Maximum zone-centre phonon frequency without LO shift and bulk modulus in crystals that contain titanium

VASP 6.6.1 calculations with PBE provided the maximum zone-centre phonon frequency without LO shift and bulk modulus of the 15 crystals that contain titanium in the table.

```
crystal     structure  max. phonon at Γ, no LO shift (cm⁻¹)  bulk modulus (GPa)
TiNi        CsCl type                                   203                 158
TiAl           P4/mmm                                   301                 114
Ti2PdPtSi2     Pmn2_1                                   415                 178
ZrTi2N3          Immm                                   558                 258
ZrTiN          Pmn2_1                                   560                 183
HfTiN            Cmmm                                   587                 198
Hf3TiCN3         P4mm                                   603                 254
TiCd2O4          Pbam                                   626                 144
HfTiC            Cmmm                                   643                 180
Ba2TiSnO6        Amm2                                   653                 122
BaMgTi2O6        Pmm2                                   790                  28
Ti2Si3C5          R3m                                   816                 185
TiSiO4           Pnc2                                   828                 245
Mg2ZrTiO6      P4/mmm                                   872                 167
TiO2           P3_121                                   953                  69
```

- For these crystals, the bulk modulus and the maximum zone-centre phonon frequency without LO shift appear unrelated.
- The maximum zone-centre phonon frequency without LO shift is highest for TiO2, at 953 cm⁻¹, and lowest for TiNi, at 203 cm⁻¹.
- Among the crystals, the 6 that contain oxygen average 787 cm⁻¹ in maximum zone-centre phonon frequency without LO shift, against 521 cm⁻¹ for the remainder.